# Crystals of space group R3m: shear modulus, density and elastic constant C33

Calculations with PET-OMAD-S in UPET gave the shear modulus, density and elastic constant C33 shown here. The table contains 14 crystals of space group R3m.

| crystal | shear modulus (GPa) | density (g/cm³) | C33 (GPa) |
|---|---|---|---|
| Si3SnC4 | 136 | 4.5 | 454 |
| Zn3BeCd3Se7 | 22 | 5.4 | 112 |
| GaAl3As4 | 36 | 4.1 | 130 |
| TiTa2NbC4 | 156 | 10.7 | 436 |
| Ge2Pb5C3 | 17 | 8.9 | 102 |
| TiVMoC2 | 103 | 6.7 | 392 |
| RbLaAsCl | 16 | 4.3 | 50 |
| Li4Ag2PbBi | 15 | 7.4 | 92 |
| Zn8Hg2Te4SeS5 | 22 | 5.8 | 114 |
| Ga4BAs5 | 42 | 5.3 | 158 |
| InCdPS | 25 | 4.8 | 108 |
| GaIn3Sb4 | 21 | 5.7 | 80 |
| Ga2In3As3P2 | 30 | 5.1 | 119 |
| ZrSiGe4N8 | 118 | 6.0 | 454 |

In most cases, the crystal with the higher elastic constant C33 also has the higher shear modulus. Some pairs break this pattern. Zn8Hg2Te4SeS5 and InCdPS go against this tendency. Zn8Hg2Te4SeS5 has the higher elastic constant C33 of the two (114 GPa against 108 GPa). Yet its shear modulus is lower (22 GPa against 25 GPa). The largest value of the shear modulus is 156 GPa, for TiTa2NbC4. The smallest is 15 GPa, for Li4Ag2PbBi.